**Computed band gaps of crystals that contain tellurium**

In this experiment 10 crystals that contain tellurium were calculated with PBE0 in VASP 6.6.1, and their band gaps are set out below. Geometries were taken from a prior relaxation with PBEsol. The mean atomic mass is not a calculated result. It follows directly from the chemical formula.

```
crystal            band gap (eV)  mean atomic mass (u)
Li2AlGaTeSe3 (P1)           3.82                 59.39
MgZnTe2 (P3m1)              2.93                 86.22
MgCdTe2 (P3m1)              2.89                 97.98
BaCuTeF (P4/nmm)            2.58                 86.87
Ru2TeSe3 (P2_1)             1.62                 94.44
Ru4Te5Se3 (R3)              1.55                106.60
HgZnTe2 (P3m1)              1.42                130.29
Pb2TeSe (C2/m)              1.33                155.24
NaAgHgTe2 (P-4m2)           1.09                117.33
Hg6TeS5 (P31m)              0.82                124.29
```

On the whole, the mean atomic mass is lower where the band gap is larger. An exception is HgZnTe2: its band gap is larger than that of NaAgHgTe2 (1.42 eV against 1.09 eV), yet its mean atomic mass is higher (130.29 u against 117.33 u).

The same holds for Pb2TeSe relative to Hg6TeS5. Its band gap is larger (1.33 eV against 0.82 eV), while its mean atomic mass is higher (155.24 u against 124.29 u). No crystal in the table exceeds Li2AlGaTeSe3 in band gap (3.82 eV), and none falls below Hg6TeS5 (0.82 eV).